### Computed work function and in-plane Young's modulus for a set of sheets that contain zirconium

The following table contains calculated work function and in-plane Young's modulus for 9 sheets that contain zirconium. All calculations used PBEsol and were run in the unnamed plane-wave code.

```
crystal     work function (eV)  in-plane Young's modulus (N/m)
ZrTeSe                   4.946                              46
ZrTiSnSe6                5.571                              46
ZrNbSnSe6                5.471                              49
ZrHfTe2SeS               5.027                              54
ZrVS4                    5.773                              67
ZrWSe4                   5.547                              76
Zr2VWS8                  5.526                              76
ZrWS4                    5.372                              86
ZrW2MoSe8                5.431                              86
```

The values of work function span the interval between 4.946 eV, for ZrTeSe, and 5.773 eV, for ZrVS4. The data do not reveal any clear connection between the in-plane Young's modulus and the work function. Averaged over the 6 crystals that contain selenium, the work function is 5.332 eV. For the other crystals the average is 5.557 eV.